**On the minimum direct gaps of crystals of three elements**

This table collects calculated values of minimum direct gaps for 9 crystals of three elements. The calculations used HSEsol as implemented in VASP. The calculations start from structures relaxed with another method, PBE. The mean atomic mass in the table comes from the chemical formula, not from the calculations.

| crystal | structure | mean atomic mass (u) | minimum direct gap (eV) |
|---|---|---|---|
| GaIn5As6 | Cm | 91.1 | 0.166 |
| Cu2IF | Pmc2_1 | 68.2 | 2.435 |
| ZrHf3O8 | Amm2 | 62.9 | 6.023 |
| Rb2TiCl6 | Fm-3m | 47.9 | 3.475 |
| ScInN2 | R3m | 46.9 | 2.159 |
| BaSnF6 | R-3 | 46.3 | 7.205 |
| ScAlN2 | P-3m1 | 25.0 | 2.465 |
| ScBN2 | P3m1 | 20.9 | 3.279 |
| LiMgP | P-62m | 20.7 | 1.227 |

In these data, the mean atomic mass and the minimum direct gap appear unrelated.